## Computed work function and density of states near the Fermi level of films with (100) faces

Calculations with LDA in VASP 6.6.1 give the work function and density of states near the Fermi level of 14 films with (100) faces. The table collects the results. The crystal structures had been relaxed beforehand with PBE.

```
crystal       crystal structure                     film  work function (eV)  DOS within 0.2 eV of the Fermi level (states/eV per atom)
IrO2(100)                rutile                   11.3 Å                 6.5                                                       0.81
Rh5Ir(100)                    –  13 Å, Rh at the surface                 5.5                                                       1.42
TaNbSe8(100)               P422                   12.0 Å                 5.5                                                       0.43
NiPdB(100)               Pmn2_1                    4.6 Å                 5.1                                                       0.59
TaSiAs(100)              P4/nmm                    8.8 Å                 4.8                                                       0.51
W3Mo2(100)                 C2/m                   19.5 Å                 4.6                                                       0.70
Mn2SiGe(100)               P2_1                    9.2 Å                 4.6                                                       0.73
W4BO(100)                 I-4m2                    4.4 Å                 4.6                                                       0.64
W2Mo3(100)                 C2/m                   19.4 Å                 4.4                                                       0.68
AlSb(100)                 I-4m2                   10.9 Å                 4.4                                                       0.43
Al3In(100)               I4/mmm                    8.4 Å                 4.4                                                       0.47
PdPb2(100)               I4/mcm                   10.5 Å                 4.2                                                       0.67
TiSi(100)                  Cmmm                    9.1 Å                 4.1                                                       0.85
CaMnSi(100)              P4/nmm                    5.9 Å                 3.4                                                       0.89
```

Here the work function does not follow the density of states near the Fermi level in any clear way.